## Calculated distance to the site's neighbours, gap between filled and empty levels and change in volume per atom of bismuth-doped crystals that contain nitrogen

Below are 9 bismuth-doped crystals that contain nitrogen. For each one, unnamed-code calculations at the PBEsol level give the distance to the site's neighbours, gap between filled and empty levels and change in volume per atom shown.

```
crystal    crystal structure                      defect  mean distance to neighbours (Å)  gap between filled and empty levels (eV)  change in volume (%)
Mg2SiGeN4               P2_1  Bi-doped, cell of 32 atoms                            2.444                                      0.16                   4.0
CuBC4N4                P-43m  Bi-doped, cell of 40 atoms                            2.423                                      1.17                   4.0
KMgScN2                P-4m2  Bi-doped, cell of 40 atoms                            2.315                                      0.00                   6.1
GaN                 wurtzite  Bi-doped, cell of 36 atoms                            2.280                                      0.85                   3.6
PtN2                    Pa-3  Bi-doped, cell of 24 atoms                            2.279                                      0.00                   5.7
AgCSN                   C2/c  Bi-doped, cell of 32 atoms                            2.230                                      0.12                   3.7
MgGeN2                Pna2_1  Bi-doped, cell of 32 atoms                            2.198                                      0.00                   4.0
TaNO                    C2/m  Bi-doped, cell of 48 atoms                            2.194                                      1.31                   1.4
SiN2                    Pa-3  Bi-doped, cell of 48 atoms                            2.192                                      0.00                   4.8
```

Averaged over the 3 crystals that contain magnesium, the gap between filled and empty levels comes to 0.05 eV. The other crystals give a mean of 0.57 eV. As the gap between filled and empty levels rises, the change in volume per atom tends to fall. Bi-doped CuBC4N4 and Bi-doped AgCSN go against the tendency. The gap between filled and empty levels of Bi-doped CuBC4N4 is larger (1.17 eV, compared with 0.12 eV), and still its change in volume per atom is larger: 4.0 % compared with 3.7 %.